Results on mean nearest-neighbour distance and minimum direct gap for films that contain aluminium

So far, 10 films that contain aluminium have been calculated with PBEsol in GPAW, and their mean nearest-neighbour distance and minimum direct gap are listed in the table.

| crystal | crystal structure | film | mean nearest-neighbour distance (Å) | minimum direct gap (eV) |
|---|---|---|---|---|
| Al2O3(010) | Pbcn | 7.2 Å | 1.84 | 2.432 |
| VAlC2(11-20) | R3m | 6.5 Å | 1.86 | 0.750 |
| Al3As2P(010) | Cc | 17.9 Å | 2.39 | 1.317 |
| GaAlAs2(11-20) | R3m | 4.0 Å | 2.41 | 1.827 |
| Al4SbAs2P(010) | Cm | 10.2 Å | 2.43 | 0.846 |
| Al2GaAs3(11-20) | P3m1 | 8.0 Å | 2.44 | 1.347 |
| AlInSbP(11-20) | R3m | 8.5 Å | 2.47 | 1.157 |
| AlInAs2(11-20) | R3m | 8.3 Å | 2.49 | 1.322 |
| AlGa2Sb2As(11-20) | P3m1 | 4.2 Å | 2.52 | 1.468 |
| Na3AlP2(001) | Ibam | 6.7 Å | 2.58 | 1.006 |

The largest mean nearest-neighbour distance in the table belongs to Na3AlP2(001), at 2.58 Å, and the smallest to Al2O3(010), at 1.84 Å. No clear connection between minimum direct gap and mean nearest-neighbour distance appears in these results.